# Point defects in crystals that contain sulfur: maximum shift of a host atom and maximum gap near the Fermi level

For 16 point defects in crystals that contain sulfur I give here the maximum shift of a host atom and maximum gap near the Fermi level. The values come from my own calculations with PBE+D3(BJ), run in the unnamed plane-wave code.

```
crystal     crystal structure                                                                      defect  max. shift of a host atom (Å)  max. gap near the Fermi level (eV)
PtSnSe2S2                  Pm                                         Sn-on-Pt antisite, cell of 24 atoms                           0.18                                0.28
Ga3InSe3S                P3m1                                  Ga vacancy (site 3 of 3), cell of 31 atoms                           0.86                                0.55
Mo2SeS3                  P3m1                  Se-on-Mo antisite (next to 3 S and 3 Se), cell of 24 atoms                           0.21                                0.33
W2SeS3                   P3m1   Cu interstitial, +1% biaxial strain in the (0001) plane, cell of 25 atoms                           0.23                                0.48
Al8Se7S                    Cm                            S-on-Se antisite (site 1 of 7), cell of 32 atoms                           0.05                                1.21
In3TeSeS                   Cm                            S-on-Se antisite (site 2 of 2), cell of 36 atoms                           0.04                                0.38
MoS2                 P6_3/mmc                                          S-on-Mo antisite, cell of 24 atoms                           0.05                                0.22
Bi2SO5                   Aem2                                            O interstitial, cell of 33 atoms                           0.45                                1.96
Bi4Te3S3                 C2/m                                  Bi vacancy (site 1 of 2), cell of 29 atoms                           0.39                                0.25
Mo3TeSeS4                  Cm                                           Te interstitial, cell of 28 atoms                           1.58                                0.43
WMoSe2S2                P-6m2                                            S interstitial, cell of 25 atoms                           0.97                                0.37
Mo4TeSe4S3                 Cm                            S-on-Se antisite (site 3 of 4), cell of 24 atoms                           0.02                                0.61
W3MoS8                   Pmm2                                   S vacancy (site 4 of 4), cell of 23 atoms                           0.05                                0.43
Ga3InS4                  P3m1                                            O interstitial, cell of 33 atoms                           0.47                                1.32
GaS                      R-3m  S interstitial, +2.4% biaxial strain in the (0001) plane, cell of 53 atoms                           1.03                                0.91
Sb4Te3S3                   P1                   S-on-Sb antisite (next to 2 S and 4 Te), cell of 40 atoms                           0.41                                0.37
```

I find the largest maximum shift of a host atom for the Te interstitial in Mo3TeSeS4 and the smallest for the S-on-Se antisite in Mo4TeSe4S3, at 1.58 Å and 0.02 Å respectively. In this table the maximum gap near the Fermi level and the maximum shift of a host atom show no clear relation.